Films that contain cadmium: electron affinity, ionisation energy and band gap

Here are 17 films that contain cadmium. The columns show electron affinity, ionisation energy and band gap. These are calculated values. The method is HSE06@PBE, and the program is GPAW 26.7.0. The geometries were not relaxed in this step. They had been relaxed with r2SCAN before.

```
crystal            crystal structure    film  electron affinity (eV)  ionisation energy (eV)  band gap (eV)
BaCd2P2(11-20)                 P-3m1   8.9 Å                   2.869                   4.215           1.35
CdPb2S3(100)                    Immm   8.0 Å                   3.075                   5.098           2.02
ZnCdHgTe3(100)                  Imm2   9.0 Å                   3.728                   5.496           1.77
ZnCdTeSe(11-20)                  R3m   6.5 Å                   3.654                   5.964           2.31
ZnCd2TeSe2(11-20)               P3m1   6.6 Å                   3.764                   6.039           2.27
MgCd2Te2Se(010)                   Cm  11.2 Å                   3.669                   6.062           2.39
CdHgS2(100)                   Pca2_1   3.6 Å                   3.909                   6.176           2.27
CdSe(10-10)                 wurtzite  14.9 Å                   4.456                   6.228           1.77
Cd3Se2S(100)                    Imm2   6.5 Å                   3.923                   6.298           2.37
Cd3TeSe2(110)                 Cmc2_1   4.3 Å                   3.396                   6.317           2.92
Cd2HgSeS2(010)                    Cm   4.1 Å                   3.757                   6.345           2.59
MgCdSe2(11-20)                   R3m   8.6 Å                   3.764                   6.572           2.81
Cd2SeS(11-20)                   P3m1   8.4 Å                   4.058                   6.578           2.52
MgCd5SeS5(10-10)                P31m  12.4 Å                   4.051                   6.740           2.69
MgCdSeS(11-20)                  P3m1   8.3 Å                   3.676                   6.893           3.22
MgCd2S3(100)                  Pmn2_1   4.1 Å                   3.415                   6.915           3.50
CdHClO(11-20)                 P6_3mc   3.7 Å                   3.703                   8.757           5.05
```

Among these crystals, CdHClO(11-20) has the highest ionisation energy. BaCd2P2(11-20) has the lowest one. The band gap and the ionisation energy tend to rise together. A larger band gap usually comes with a higher ionisation energy. Some crystals may not follow. An exception is ZnCdTeSe(11-20) compared with CdSe(10-10). Its band gap is larger: 2.31 eV versus 1.77 eV. Its ionisation energy is lower: 5.964 eV versus 6.228 eV.